Calculation of change in volume per atom and density of states near the Fermi level for point defects in crystals that contain germanium

Below, 11 point defects in crystals that contain germanium are listed together with their change in volume per atom and density of states near the Fermi level, which were obtained from PBE+D3(BJ) calculations in CP2K.

```
crystal	crystal structure	defect	change in volume (%)	DOS within 0.4 eV of the Fermi level (states/eV per atom)
GeSn	zinc blende	25% Al	-5.15	0.3
Ge2Sn	P-3m1	B-doped, cell of 24 atoms	-3.89	0.1
Ge	diamond	C-doped, cell of 32 atoms	-3.68	0.0
Si2Ge2Sn	R3m	8.33% Ga	-0.25	0.1
Si3Ge4Sn3C2	Pmm2	12.5% As	0.36	0.2
Rb2Zn3GeAs4	C222	25% S	0.37	0.2
SnGeSiC	R3m	Sb-doped, cell of 28 atoms	0.92	0.1
Si3GeC2	P3m1	Sb-doped, cell of 24 atoms	1.98	0.2
Si2Ge3C	P3m1	Sb-doped, cell of 24 atoms	3.35	0.1
SiGeSn2	Pmm2	25% Sb	3.72	0.2
Si2GeC	Cm	25% N	5.28	0.2
```

- In this set, the change in volume per atom and the density of states near the Fermi level appear to be unrelated.
- The largest change in volume per atom in the table is found for Si2GeC with 25% N (5.28 %), the smallest for GeSn with 25% Al (−5.15 %).
- Averaged over the 7 crystals that contain silicon, the change in volume per atom is 2.19 %, while the remaining crystals average −3.09 %.